The work function and net spin moment per atom of sheets that contain sulfur

The table below lists the work function and net spin moment per atom of 11 sheets that contain sulfur, all of which I calculated with PBEsol in Quantum ESPRESSO 7.5.

```
crystal      work function (eV)  net moment per atom (μB)
Cr3S4                     5.309                      1.33
MnPSeS2                   4.993                      0.92
Mn2P2Se5S                 4.790                      0.91
MnAsS3                    5.137                      0.40
NiPS3                     5.198                      0.35
VPS4                      5.187                      0.32
FeRuCS                    5.115                      0.18
IrMoS4                    4.875                      0.16
ZrHfV2Se5S3               5.407                      0.16
V3Se4S2                   5.125                      0.13
TiPS4                     4.998                      0.07
```

Of all the crystals in the table, Cr3S4 has the largest net spin moment per atom (1.33 μB) and TiPS4 the smallest (0.07 μB). As far as this table shows, the net spin moment per atom does not follow the work function in any obvious way. A similar work function does not mean a similar net spin moment per atom here. MnPSeS2 and TiPS4 have work functions of 4.993 eV and 4.998 eV, but net spin moments per atom of 0.92 μB and 0.07 μB. The 3 crystals that contain manganese have a mean net spin moment per atom of 0.74 μB, while the others have a mean of 0.34 μB.